Table: elastic constant C33 and elastic constant C12 of crystals that contain calcium

We look at 19 crystals that contain calcium. Their elastic constant C33 and elastic constant C12 were calculated with SevenNet-l3i5. The code was SevenNet 0.13.0.

<table>
<tr><th>crystal</th><th>structure</th><th>C33 (GPa)</th><th>C12 (GPa)</th></tr>
<tr><td>Ca2SiCO6</td><td>R32</td><td>74.74</td><td>57.1</td></tr>
<tr><td>SrCa2P2</td><td>P-3m1</td><td>46.95</td><td>34.2</td></tr>
<tr><td>Sr4CaO5</td><td>I4/m</td><td>165.74</td><td>47.4</td></tr>
<tr><td>CaSn2PbO6</td><td>P4/mmm</td><td>274.73</td><td>83.5</td></tr>
<tr><td>Ca2MgZn3O6</td><td>R3</td><td>141.43</td><td>77.7</td></tr>
<tr><td>BaCaHf2O6</td><td>P4/mmm</td><td>329.58</td><td>83.6</td></tr>
<tr><td>BaCa4Si3</td><td>P4/mmm</td><td>56.84</td><td>26.6</td></tr>
<tr><td>Ca3In2</td><td>P4/mbm</td><td>30.93</td><td>21.9</td></tr>
<tr><td>SrCaCu2Se4</td><td>P4/mmm</td><td>79.01</td><td>43.5</td></tr>
<tr><td>Na2Ca6BiSbO12</td><td>R-3</td><td>189.20</td><td>62.9</td></tr>
<tr><td>Ca2ZrVS6</td><td>P-3m1</td><td>91.62</td><td>32.4</td></tr>
<tr><td>CaHfO2F2</td><td>R3m</td><td>168.15</td><td>105.0</td></tr>
<tr><td>CaFe2PbO6</td><td>P4/mmm</td><td>187.32</td><td>73.0</td></tr>
<tr><td>Ca2ZnCdSe4</td><td>P4/mmm</td><td>98.72</td><td>34.5</td></tr>
<tr><td>Ca2ZrSnO6</td><td>P4/mmm</td><td>303.39</td><td>132.8</td></tr>
<tr><td>Sr2CaTa3O9</td><td>P4/mmm</td><td>373.90</td><td>101.6</td></tr>
<tr><td>Ca3HgO4</td><td>P4/mmm</td><td>182.37</td><td>64.7</td></tr>
<tr><td>BaCaTi2O6</td><td>P4mm</td><td>61.04</td><td>112.7</td></tr>
<tr><td>Ca6Ti2ZnCoO12</td><td>R32</td><td>242.81</td><td>93.7</td></tr>
</table>

Sr2CaTa3O9 has the highest elastic constant C33, at 373.90 GPa. Ca3In2 has the lowest, at 30.93 GPa. Compare elastic constant C33 and elastic constant C12. In most cases, the crystal with the higher elastic constant C33 also has the higher elastic constant C12. Compare Na2Ca6BiSbO12 with BaCaTi2O6. Na2Ca6BiSbO12 has the higher elastic constant C33: 189.20 GPa against 61.04 GPa. Its elastic constant C12 is lower, though: 62.9 GPa against 112.7 GPa. 13 crystals here contain oxygen. Their mean elastic constant C33 is 207.26 GPa. For the others, it is 67.34 GPa.

Calculations of this kind leave one question open: can all these crystals be made? Some exist only on paper.